For 12 crystals that contain iridium we calculated the Young's modulus and elastic constant C12 with PBE in VASP, and the table collects the results. The mean atomic mass is just the formula's atomic masses averaged, so it is not an output of the calculations.

| crystal | Young's modulus (GPa) | mean atomic mass (u) | C12 (GPa) |
|---|---|---|---|
| ScIr3 (Cu3Au type) | 296.7 | 155.40 | 202.5 |
| Co2Ir (CdI2 type) | 327.3 | 103.36 | 165.2 |
| IrSn2 (fluorite) | 91.7 | 143.21 | 87.2 |
| BaIrO3 (cubic perovskite) | 152.8 | 75.51 | 133.9 |
| ZrIr3 (Cu3Au type) | 384.8 | 166.97 | 203.6 |
| TaIr3 (Cu3Au type) | 514.6 | 189.40 | 223.5 |
| Ir2Sb (antifluorite) | 170.1 | 168.73 | 150.8 |
| CuIr (P4/mmm) | 196.1 | 127.88 | 185.2 |
| GaIr2Sb (P-6m2) | 160.9 | 143.98 | 137.9 |
| Ta2Ir (I4/mcm) | 209.4 | 184.71 | 210.1 |
| TiAlIr2 (P4/mmm) | 276.7 | 114.82 | 180.2 |
| IrSb3 (Im-3) | 149.9 | 139.38 | 49.6 |

If you scan the elastic constant C12 column, the top value belongs to TaIr3 with 223.5 GPa and the bottom value to IrSb3 with 49.6 GPa. The elastic constant C12 and the Young's modulus mostly go up together here. Where the elastic constant C12 is higher, the Young's modulus is usually higher too.

Ta2Ir and Co2Ir go against the trend. Ta2Ir has the higher elastic constant C12 of the two (210.1 GPa versus 165.2 GPa), but its Young's modulus of 209.4 GPa is lower than the 327.3 GPa we get for Co2Ir. If we split the table, the 3 crystals that contain antimony average 112.8 GPa in elastic constant C12, and the others average 176.8 GPa.